Density, volume per atom and formation energy calculated for crystals that contain molybdenum

The following table summarizes the density, volume per atom and formation energy of 14 crystals that contain molybdenum, as calculated with CP2K at the rev-vdW-DF2 level. The mean atomic mass is included for reference and is derived from the chemical formula rather than from the calculations.

| crystal | mean atomic mass (u) | density (g/cm³) | volume per atom (Å³) | formation energy (eV/atom) |
|---|---|---|---|---|
| MoS3 (P4/ncc) | 48 | 3.313 | 24.072 | -0.4726 |
| TiMoSi4 (F222) | 43 | 5.090 | 13.929 | -0.4374 |
| ReMo3S8 (Imm2) | 61 | 5.617 | 17.998 | -0.9004 |
| WMo3TeSe3S4 (Pm) | 80 | 6.622 | 20.155 | -0.7851 |
| MoSnTe4 (P3m1) | 121 | 6.697 | 29.966 | 0.0547 |
| TaNb2MoSe8 (Pmm2) | 91 | 6.828 | 22.182 | -0.7988 |
| NbMo3Te6Se2 (Cm) | 109 | 6.993 | 25.809 | -0.3651 |
| Mo4Te5Se3 (Pm) | 105 | 7.111 | 24.494 | -0.2881 |
| WMo3Se8 (Pmm2) | 92 | 7.258 | 21.037 | -0.6252 |
| WMoSe3S (P2_1/m) | 91 | 7.502 | 20.244 | -0.7111 |
| ReW2MoSe8 (Pm) | 107 | 8.252 | 21.492 | -0.4335 |
| Ta2Ru3MoSi3 (Amm2) | 94 | 10.755 | 14.501 | -0.4800 |
| TaNbMo3 (Cm) | 112 | 11.359 | 16.423 | -0.1272 |
| Al2W3Mo3 (R32) | 112 | 12.074 | 15.358 | -0.1303 |

- On the whole, crystals with a higher mean atomic mass are found to have a higher formation energy.
- This tendency does not hold for TaNb2MoSe8 and TiMoSi4. Although TaNb2MoSe8 has the higher mean atomic mass of the two (91 u against 43 u), its formation energy, -0.7988 eV/atom, is lower than that of TiMoSi4, -0.4374 eV/atom.
- The trend is not followed by WMoSe3S and MoS3 either. With 91 u, WMoSe3S has the higher mean atomic mass of the two (compared with 48 u for MoS3), but its formation energy of -0.7111 eV/atom is lower than that of MoS3, -0.4726 eV/atom.
- The highest formation energy in the table is found for MoSnTe4 (0.0547 eV/atom), and the lowest for ReMo3S8 (-0.9004 eV/atom).